## Calculated formation energy, band gap and volume per atom for crystals of space group I-42m

For 9 crystals of space group I-42m, the table gives the formation energy, band gap and volume per atom as calculated in GPAW 26.7.0 at the PBEsol level. Unlike the other columns, the mean atomic mass is fixed by the formula alone. Not all of these crystals are necessarily possible to make, and calculations of this kind cannot decide this. Some exist only on paper.

| crystal | formation energy (eV/atom) | band gap (eV) | mean atomic mass (u) | volume per atom (Å³) |
|---|---|---|---|---|
| AlAuHg2S4 | -0.41 | 0.00 | 94.17 | 23.0 |
| KYPb2O6 | -1.63 | 0.00 | 63.84 | 14.2 |
| Cu2HgPbS4 | -0.25 | 0.00 | 82.89 | 21.8 |
| Tl2NiSnTe4 | -0.08 | 0.00 | 137.07 | 28.1 |
| CoAg2SnS4 | -0.22 | 0.00 | 65.20 | 21.5 |
| In4GeBi2Te | -0.02 | 0.00 | 134.68 | 34.8 |
| K2HgSnTe4 | -0.55 | 0.36 | 113.49 | 33.0 |
| Hf3TiS8 | -1.32 | 0.62 | 69.98 | 19.6 |
| BaSrHf2O6 | -3.40 | 3.88 | 67.79 | 14.0 |

In4GeBi2Te has the largest volume per atom in the table, 34.8 Å³, and BaSrHf2O6 has the smallest volume per atom, 14.0 Å³. The mean atomic mass and the volume per atom tend to rise together: a higher mean atomic mass usually comes with a larger volume per atom. Tl2NiSnTe4 and In4GeBi2Te go against this tendency. Tl2NiSnTe4 has the higher mean atomic mass (137.07 u against 134.68 u), yet its volume per atom is smaller: 28.1 Å³ against 34.8 Å³. The mean volume per atom is 32.0 Å³ among the 3 crystals that contain tellurium and 19.0 Å³ among the rest.